Results for point defects in crystals that contain tin: maximum atomic spin moment and maximum gap near the Fermi level

I used CP2K with PBEsol to calculate the maximum atomic spin moment and maximum gap near the Fermi level for 11 point defects in crystals that contain tin. The table gives the values I obtained. All structures were taken from an earlier relaxation with PBE.

| crystal | crystal structure | defect | max. spin moment of an atom (μB) | max. gap near the Fermi level (eV) |
|---|---|---|---|---|
| Ge3Sn3N8 | P-6 | H interstitial, cell of 29 atoms | 0.856 | 0.481 |
| SnSe2 | I-42d | As-doped, cell of 30 atoms | 0.797 | 0.523 |
| SiGeSnN4 | Pm | Sn vacancy (site 1 of 2), cell of 27 atoms | 0.869 | 0.546 |
| SnO2 | I4_1/amd | Sn vacancy, cell of 29 atoms | 0.710 | 0.908 |
| MgSn2PbO6 | R3 | N-doped, cell of 30 atoms | 0.369 | 0.963 |
| HfSnO4 | I4_1/amd | V-doped, cell of 24 atoms | 1.095 | 1.100 |
| SnSiO4 | C222_1 | Si vacancy, cell of 23 atoms | 1.065 | 1.105 |
| Mg2GeSnO6 | R3 | B-doped, cell of 40 atoms | 0.291 | 1.643 |
| Sr2SnS4 | Ama2 | Sr vacancy (6-fold site), cell of 27 atoms | 0.473 | 1.851 |
| BaSn2PbF8 | – | F vacancy (site 4 of 4), sheet, cell of 23 atoms | 0.916 | 2.663 |
| Rb2CaSnCl6 | R3 | Rb vacancy (site 1 of 2), cell of 29 atoms | 0.349 | 2.975 |

At the top of the range for maximum gap near the Fermi level is the Rb vacancy in Rb2CaSnCl6 with 2.975 eV, and at the bottom is the H interstitial in Ge3Sn3N8 with 0.481 eV. The maximum atomic spin moment and the maximum gap near the Fermi level do not seem to be related in any clear way here.